## Computed surface energy, mean nearest-neighbour distance and work function across films with (110) faces

Calculations with PBEsol in VASP 6.6.1 gave the surface energy, mean nearest-neighbour distance and work function of 10 films with (110) faces, which are listed here.

```
crystal,crystal structure,film,surface energy (J/m²),mean nearest-neighbour distance (Å),work function (eV)
ScBi(110),rock salt,6.3 Å,1.1,2.924,4.1
SnSe(110),rock salt,6.4 Å,0.6,2.890,4.1
GaBi(110),zinc blende,13.4 Å,0.4,2.733,4.1
NiAg3(110),P4/mmm,6.0 Å,1.3,2.611,4.6
VIr(110),P4/mmm,11.5 Å,3.3,2.598,4.8
Li2InNi(110),F-43m,10.8 Å,1.0,2.568,3.9
NbFeSb(110),half-Heusler,6.2 Å,2.2,2.469,4.2
AlNi(110),CsCl type,14.2 Å,1.8,2.451,4.8
TiNiSn(110),half-Heusler,8.3 Å,2.1,2.444,4.3
Fe4Ni(110),I4/m,13.3 Å,3.0,2.410,4.2
```

Crystals with a higher surface energy tend to have a larger work function. Fe4Ni(110) and AlNi(110) run against this tendency: Fe4Ni(110) has the higher surface energy (3.0 J/m² against 1.8 J/m²), yet its work function is smaller (4.2 eV against 4.8 eV). The tendency also fails for NbFeSb(110) relative to NiAg3(110). With a higher surface energy of 2.2 J/m² compared with 1.3 J/m², NbFeSb(110) nevertheless shows a smaller work function, 4.2 eV against 4.6 eV. VIr(110) shows the highest surface energy, 3.3 J/m², while GaBi(110) shows the lowest surface energy, 0.4 J/m².